Computed distance to the site's neighbours and change in volume per atom for bismuth-doped crystals

Each of the 8 bismuth-doped crystals below is given with its distance to the site's neighbours and change in volume per atom. These were calculated with PBE in the unnamed code.

```
crystal,crystal structure,defect,mean distance to neighbours (Å),change in volume (%)
K5Te3,I4/m,"Bi-doped, cell of 32 atoms",3.8654,0.87
MgMnTe2,P-4m2,"Bi-doped, cell of 32 atoms",3.0815,2.44
Li3Ag3Sn2,Pmm2,"Bi-doped, cell of 32 atoms",3.0288,1.23
TeSe5,P1,"Bi-doped, cell of 30 atoms",2.7563,-1.69
NaSnP,P6_3mc,"Bi-doped, cell of 24 atoms",2.6955,1.73
TaMoCN,P3m1,"Bi-doped, cell of 32 atoms",2.4444,2.38
ZrTi3N4,Cmmm,"Bi-doped, cell of 32 atoms",2.3358,2.79
Si2GeO6,C2,"Bi-doped, cell of 36 atoms",2.1267,6.28
```

The distance to the site's neighbours is largest for Bi-doped K5Te3 (3.8654 Å) and smallest for Bi-doped Si2GeO6 (2.1267 Å). The distance to the site's neighbours and the change in volume per atom tend to run opposite. A larger distance to the site's neighbours usually comes with a smaller change in volume per atom.

This does not hold for Bi-doped MgMnTe2 and Bi-doped TeSe5. Bi-doped MgMnTe2 has the larger distance to the site's neighbours of the two, 3.0815 Å against 2.7563 Å. Its change in volume per atom of 2.44 % is larger than the -1.69 % of Bi-doped TeSe5. Of these crystals, 3 contain tellurium. Their mean distance to the site's neighbours is 3.2344 Å, against 2.5262 Å for the others.